Calculated density of states near the Fermi level and surface energy of films that contain rhenium

This table covers 8 films that contain rhenium. The columns give density of states near the Fermi level and surface energy, calculated with PBE in CP2K.

```
crystal         crystal structure    film  DOS within 0.2 eV of the Fermi level (states/eV per atom)  surface energy (J/m²)
ReMoTe2S2(110)               Imm2  15.3 Å                                                      0.324                   0.44
ReB2(10-10)              P6_3/mmc   5.0 Å                                                      0.349                   3.12
TiReSi(10-10)               P-62m  13.8 Å                                                      0.597                   2.80
Re2SiGe(100)                 P2_1   9.7 Å                                                      0.694                   1.87
ReW2(001)                    Fmmm  13.3 Å                                                      0.929                   3.41
LuAlNiRe(110)               F-43m   4.4 Å                                                      0.951                   1.09
Ti2RuRe(110)              Heusler   8.8 Å                                                      1.002                   2.69
ReMo2(001)                   Fmmm  19.9 Å                                                      1.006                   2.95
```

The density of states near the Fermi level is highest for ReMo2(001) (1.006 states/eV per atom) and lowest for ReMoTe2S2(110) (0.324 states/eV per atom). In this table, the surface energy does not follow the density of states near the Fermi level in any clear way.